### Lattice parameter b and lattice parameter c across crystals of space group Cmmm that contain nitrogen

The table lists the lattice parameter b and lattice parameter c of 6 crystals of space group Cmmm that contain nitrogen. All values were calculated with r2SCAN-L in VASP 6.6.1.

```json
[
  {"crystal": "HfMo2N", "b (Å)": 8.30, "c (Å)": 3.128},
  {"crystal": "Y3TiN4", "b (Å)": 9.41, "c (Å)": 3.337},
  {"crystal": "Y3ZrN4", "b (Å)": 9.59, "c (Å)": 3.385},
  {"crystal": "Y3HfN4", "b (Å)": 9.55, "c (Å)": 3.368},
  {"crystal": "HfTi2N", "b (Å)": 8.45, "c (Å)": 3.049},
  {"crystal": "HfW2N", "b (Å)": 8.24, "c (Å)": 3.100}
]
```

As a rule, a larger lattice parameter b comes with a larger lattice parameter c here, with some exceptions. HfTi2N and HfMo2N run the other way. The lattice parameter b of HfTi2N, at 8.45 Å, is larger than the 8.30 Å of HfMo2N, yet the lattice parameter c of HfTi2N is smaller, at 3.049 Å against 3.128 Å. The 3 crystals that contain yttrium have a mean lattice parameter c of 3.363 Å, the rest one of 3.092 Å.